**Data set of crystals that contain selenium with elastic constant C11, elastic constant C13, longitudinal speed of sound and elastic constant C33**

Each row holds one of 8 crystals that contain selenium, together with its elastic constant C11, elastic constant C13, longitudinal speed of sound and elastic constant C33. The values come from r2SCAN calculations run in the unnamed plane-wave code.

| crystal | C11 (GPa) | C13 (GPa) | longitudinal speed of sound (km/s) | C33 (GPa) |
|---|---|---|---|---|
| Ge2SeS (P4/mmm) | 129.5 | 7.9 | 5.123 | 178.9 |
| MgCdSe2 (P-3m1) | 104.6 | 39.2 | 4.192 | 136.1 |
| ZnCu2SiSe4 (I-4) | 98.5 | 58.8 | 4.647 | 97.9 |
| SnPb2Se3 (P-3m1) | 89.7 | 38.9 | 3.523 | 77.0 |
| Ga2CuAgSe4 (I-4) | 84.8 | 53.7 | 4.143 | 82.3 |
| MgGaInSe4 (R3m) | 81.8 | 21.6 | 3.642 | 52.6 |
| Mg3TeSeS (P3m1) | 70.8 | 31.0 | 4.670 | 80.5 |
| Cd3TeSeS (P3m1) | 70.4 | 34.3 | 3.584 | 80.1 |

Across the table, a higher longitudinal speed of sound is mostly found in crystals whose elastic constant C33 is higher. For MgCdSe2 and Mg3TeSeS the tendency is reversed: elastic constant C33 136.1 GPa against 80.5 GPa, longitudinal speed of sound 4.192 km/s against 4.670 km/s, so MgCdSe2 has the higher elastic constant C33 but the lower longitudinal speed of sound.